Listed below are the density and effective electron mass of 10 crystals that contain fluorine, as obtained from calculations at the r2SCAN level with VASP 6.6.1.

```
crystal,structure,density (g/cm³),electron mass (mₑ)
Cs2SiCl5F,I4mm,3.1,0.7
Na2CrNiF7,Imma,3.6,2.5
K2NaRhF6,Fm-3m,3.7,2.0
LuYCl3F3,Fmm2,3.3,0.8
BaIF,P4/nmm,5.4,0.5
Cs2NaAlF6,Fm-3m,4.5,0.5
Cs7KF8,Fm-3m,4.4,0.4
MnTl4SnF12,R-3m,6.5,4.6
MgSc2N2F2,F-43m,3.3,0.5
ZnCd2Br4F2,P4/mmm,4.3,0.3
```

For the crystals listed, density and effective electron mass appear to be unrelated, at least in any clear way. Among the crystals in the table, MnTl4SnF12 has the highest density, at 6.5 g/cm³, and Cs2SiCl5F has the lowest density, at 3.1 g/cm³.

These calculations do not indicate whether each crystal can be produced. Some of the crystals considered exist only on paper.